Maximum atomic spin moment and Poisson's ratio of crystals of two elements

We worked through 7 crystals of two elements in VASP, computing the maximum atomic spin moment and Poisson's ratio of each with PBEsol, and the results went into the table below.

```
crystal    structure  max. spin moment of an atom (μB)  Poisson's ratio
EuB6           Pm-3m                               6.5           0.2290
ScCo2    cubic Laves                               0.7           0.2406
TbBi       rock salt                               5.7           0.2741
Co3Pd     Cu3Au type                               1.7           0.2880
Ni3Pd     Cu3Au type                               0.7           0.3067
Ni3Cu     Cu3Au type                               0.5           0.3116
VAu           P4/nmm                               0.4           0.3968
```

Looking down the Poisson's ratio column, VAu came out on top with 0.3968, while EuB6 was at the other end with 0.2290. When we lined up maximum atomic spin moment against Poisson's ratio, the crystals with a larger maximum atomic spin moment mostly had a lower Poisson's ratio, though not in every case. An exception we marked was Co3Pd. Its maximum atomic spin moment of 1.7 μB was larger than the 0.7 μB of ScCo2, but its Poisson's ratio of 0.2880 came out higher than the 0.2406 of ScCo2.